Calculated density and volume per atom of crystals that contain copper

The table below lists the density and volume per atom of 17 crystals that contain copper, calculated at the MEAM level with LAMMPS. The mean atomic mass is not a calculated result: it follows directly from the chemical formula.

```
crystal,density (g/cm³),mean atomic mass (u),volume per atom (Å³)
Ni3Cu (I4/mmm),8.9,59.91,11.1
Co3Cu2 (P3m1),8.8,60.78,11.4
Co3Cu2 (P-3m1),8.9,60.78,11.4
NiCu (Pmmn),8.9,61.12,11.4
NiCu (P3m1),8.9,61.12,11.3
NiCu (Pmma),8.9,61.12,11.4
Co2Cu3 (R-3m),8.8,61.70,11.6
NiCu2 (Immm),8.9,61.93,11.5
NiCu2 (I4/mmm),8.9,61.93,11.5
CoCu2 (fluorite),7.4,62.01,14.0
Cu3Pd (Cu3Au type),10.2,74.26,12.0
ZrCu (CsCl type),7.4,77.39,17.3
ZrCu (P4/nmm),7.5,77.39,17.2
Cu5Pt (P-3m1),11.3,85.47,12.6
CuPt (Amm2),14.9,129.31,14.4
CuPt (P3m1),15.6,129.31,13.8
CuPt (P4/mmm),15.9,129.31,13.5
```

There is a general tendency for the mean atomic mass to be higher where the volume per atom is larger. ZrCu (CsCl type) and CuPt (P3m1) are an exception: the volume per atom of ZrCu (CsCl type) is larger (17.3 Å³ against 13.8 Å³), but its mean atomic mass of 77.39 u is lower than that of CuPt (P3m1) (129.31 u). Averaged over the 6 crystals that contain nickel, the volume per atom is 11.4 Å³. For the others the mean is 13.6 Å³. The volume per atom hardly differs between CoCu2 and CuPt (P3m1) (14.0 Å³, 13.8 Å³), whereas the mean atomic mass does (62.01 u, 129.31 u). Of the crystals listed, ZrCu (CsCl type) has the largest volume per atom (17.3 Å³) and Ni3Cu the smallest (11.1 Å³).